Minimum direct gap, ionisation energy and electron affinity of films that contain tellurium

Below are minimum direct gap, ionisation energy and electron affinity for 9 films that contain tellurium. They come from calculations with RPBE, carried out in VASP. These calculations start from structures relaxed earlier with PBE.

```
crystal               crystal structure                    film  minimum direct gap (eV)  ionisation energy (eV)  electron affinity (eV)
PbTe(001)                     rock salt                  16.4 Å                    0.963                    4.52                     3.6
Pb2TeSe(11-20)                     R-3m                   9.0 Å                    1.122                    4.71                     3.6
Na2Bi2TeS3(010)                      Cm                  10.4 Å                    1.013                    4.63                     3.6
Cd2TeSe(11-20)                     P3m1                   6.8 Å                    1.725                    5.54                     3.8
CdTe(110)                   zinc blende                  11.7 Å                    1.357                    5.21                     3.8
Ge2BiSbTe5(010)                      Cm                  12.3 Å                    0.709                    4.58                     3.9
ZnCdHgTe3(010)                        –  9 Å, Te at the surface                    1.130                    5.06                     3.9
GeTe(11-20)                         R3m                   4.2 Å                    0.747                    4.50                     3.9
Zn2Cd2Hg2Te3Se3(010)                  –  9 Å, Se at the surface                    0.886                    5.29                     4.4
```

The minimum direct gap is largest for Cd2TeSe(11-20), with 1.725 eV, and smallest for Ge2BiSbTe5(010), with 0.709 eV. Broadly, a higher ionisation energy comes with a larger minimum direct gap in this table, although the pattern is not strict. Compare Zn2Cd2Hg2Te3Se3(010) and Pb2TeSe(11-20): ionisation energy 5.29 eV and 4.71 eV, minimum direct gap 0.886 eV and 1.122 eV. Here the crystal with the higher ionisation energy has the smaller minimum direct gap, against the trend. The 4 crystals that contain cadmium have a mean minimum direct gap of 1.274 eV, the others one of 0.911 eV.